Data set on crystals of three elements, with effective hole mass and band gap

This entry records effective hole mass and band gap of 7 crystals of three elements. The values were calculated with r2SCAN+rVV10, using VASP 6.6.1. The structures used here came from an earlier relaxation with PBE+D3(BJ). The mean atomic mass needed no calculation beyond the formula.

| crystal | structure | hole mass (mₑ) | mean atomic mass (u) | band gap (eV) |
|---|---|---|---|---|
| Sb8Se5S7 | Pm | 0.67 | 79.67 | 1.1 |
| W4Te3S5 | Pm | 0.74 | 106.54 | 0.5 |
| MoTeSe | R3m | 0.98 | 100.84 | 0.6 |
| CdHgI4 | P-4m2 | 0.58 | 136.77 | 1.8 |
| SiSn4Se10 | P-3m1 | 0.74 | 86.18 | 0.5 |
| W2TeS3 | Pmn2_1 | 0.79 | 98.58 | 0.8 |
| Ga2SeS | P3m1 | 0.34 | 62.62 | 1.5 |

Where the band gap was larger, the effective hole mass was mostly smaller. MoTeSe and W4Te3S5 did not fit the tendency. MoTeSe had the larger band gap, 0.6 eV against 0.5 eV, and still the larger effective hole mass, 0.98 mₑ against 0.74 mₑ. Of the crystals listed, 3 contain tellurium. Their mean band gap was 0.6 eV, that of the others 1.2 eV.